Calculated values of surface energy and work function for 16 films with (110) faces are given below. All runs used PBEsol in GPAW 26.7.0.

| crystal | crystal structure | film | surface energy (J/m²) | work function (eV) |
|---|---|---|---|---|
| W6Mo(110) | C2/m | 8.6 Å | 3.809 | 4.64 |
| CoNi(110) | P4/mmm | 5.1 Å | 2.859 | 4.93 |
| Al4CoRh2Ru(110) | P4mm | 10.4 Å | 2.306 | 4.87 |
| WP(110) | I4_1md | 3.4 Å | 2.244 | 4.57 |
| NiCu(110) | P4/mmm | 3.5 Å | 2.243 | 5.05 |
| ZrNiSn(110) | half-Heusler | 10.7 Å | 2.110 | 4.09 |
| NbAlCoRu(110) | P4mm | 6.5 Å | 2.098 | 4.64 |
| Hf(110) | fcc | 9.4 Å | 1.925 | 3.37 |
| ScGe(110) | Cmcm | 11.1 Å | 1.800 | 2.57 |
| AlCu(110) | P4/mmm | 15.8 Å | 1.247 | 4.57 |
| Li2InAg(110) | F-43m | 11.5 Å | 0.879 | 3.92 |
| Sn(110) | I4_1/amd | 6.2 Å | 0.741 | 4.16 |
| AgSn2(110) | I4/mmm | 4.6 Å | 0.513 | 4.28 |
| In6Sn(110) | C2/m | 9.7 Å | 0.453 | 3.96 |
| Na3Bi(110) | Fm-3m | 13.4 Å | 0.394 | 3.47 |
| Cs(110) | fcc | 13.4 Å | 0.081 | 2.04 |

The work function was largest for NiCu(110) (5.05 eV) and smallest for Cs(110) (2.04 eV). The table showed a tendency for the work function to be larger in crystals whose surface energy was higher. Hf(110) and AgSn2(110) were one exception. Although Hf(110) had the higher surface energy (1.925 J/m², against 0.513 J/m² for AgSn2(110)), its work function of 3.37 eV was smaller than the 4.28 eV of AgSn2(110). For the 3 crystals that contain cobalt, the mean work function came to 4.81 eV. For the remaining crystals it came to 3.90 eV.